For 12 crystals of the Cu3Au type, the table gives the density and lattice parameter a as calculated with PBE in VASP.

| crystal | density (g/cm³) | a (Å) |
|---|---|---|
| CuI3 | 5.666 | 5.07 |
| Ba3Mg | 3.577 | 5.87 |
| Ca3Tc | 3.297 | 4.78 |
| CoSn3 | 7.758 | 4.46 |
| SiTe3 | 6.533 | 4.71 |
| Ba3Si | 4.568 | 5.43 |
| Ti3W | 8.096 | 4.07 |
| Si3Br | 3.617 | 4.24 |
| Li3Tm | 3.331 | 4.56 |
| Ca3Nb | 2.853 | 4.99 |
| K3Br | 1.573 | 5.93 |
| Mo3N | 9.107 | 3.80 |

In most cases, a crystal with a higher density has a smaller lattice parameter a. The tendency does not hold for CuI3 and Li3Tm: CuI3 has the higher density, 5.666 g/cm³ against 3.331 g/cm³, but a larger lattice parameter a, 5.07 Å against 4.56 Å. For the lattice parameter a, the extremes are K3Br at 5.93 Å and Mo3N at 3.80 Å. Ba3Mg and Si3Br have nearly the same density (3.577 g/cm³ and 3.617 g/cm³), but clearly different values of lattice parameter a: 5.87 Å and 4.24 Å.